# The shear modulus and transverse speed of sound of crystals of two elements

The table below listed the shear modulus and transverse speed of sound of 18 crystals of two elements, all calculated with SevenNet-l3i5+D3(BJ) in SevenNet.

```
crystal	shear modulus (GPa)	transverse speed of sound (km/s)
GaAs (zinc blende)	28	2.3
Mg3Sb2 (P-3m1)	14	1.9
ZrO2 (P4_2/nmc)	62	3.2
GaAs (wurtzite)	27	2.3
MgS (P6_3mc)	19	3.0
ZnO (P4_2/mnm)	28	2.3
InAs (wurtzite)	21	1.9
Mg3Bi2 (P-3m1)	10	1.3
SiO2 (rutile)	179	6.5
HfS2 (Pa-3)	37	2.3
ZnO (zinc blende)	37	2.6
As2O3 (Fd-3m)	9	1.6
SiC (P6_3mc)	125	6.2
AlAs (wurtzite)	30	2.8
SiO2 (P3_221)	42	4.0
BAs (zinc blende)	59	3.3
ZnO (wurtzite)	37	2.6
SiC (zinc blende)	125	6.2
```

When the crystals were compared by transverse speed of sound and by shear modulus, a higher transverse speed of sound was mostly matched by a higher shear modulus. One exception was MgS. Its transverse speed of sound of 3.0 km/s was higher than the 2.3 km/s of HfS2, but its shear modulus of 19 GPa was lower than the 37 GPa of HfS2.